Crystals with the antifluorite structure and their calculated band gap, Poisson's ratio and transverse speed of sound

Using the unnamed code with r2SCAN, we computed the band gap, Poisson's ratio and transverse speed of sound of 15 crystals with the antifluorite structure, and the table reports the results.

| crystal | band gap (eV) | Poisson's ratio | transverse speed of sound (km/s) |
|---|---|---|---|
| In2Cd | 0.00 | 0.43 | 0.939 |
| Ga2Pt | 0.00 | 0.42 | 1.480 |
| Ga2Au | 0.00 | 0.40 | 1.369 |
| Co2B | 0.00 | 0.39 | 2.704 |
| Cd2Ge | 0.00 | 0.38 | 1.427 |
| Ir2Sb | 0.00 | 0.35 | 2.147 |
| Rb2O | 1.82 | 0.33 | 1.613 |
| K2O | 2.25 | 0.30 | 2.470 |
| Co2P | 0.00 | 0.29 | 4.046 |
| Ca2Ge | 0.82 | 0.21 | 3.131 |
| Mg2Sn | 0.20 | 0.19 | 3.165 |
| Mg2Si | 0.45 | 0.16 | 5.055 |
| Mg2Ge | 0.44 | 0.16 | 3.986 |
| Mg2C | 1.11 | 0.15 | 5.921 |
| Be2C | 1.53 | 0.08 | 9.908 |

As a rule, though not without exceptions, the crystals with the larger band gaps show the lower Poisson's ratios. Compared with Mg2Ge, Rb2O has a larger band gap (1.82 eV versus 0.44 eV) but a Poisson's ratio that is higher (0.33 versus 0.16), contrary to the general tendency. For Mg2C 1.11 eV, Mg2Si 0.45 eV, Mg2Ge 0.44 eV, Mg2Sn 0.20 eV, which varies one element down a group of the periodic table, each step lowers the band gap.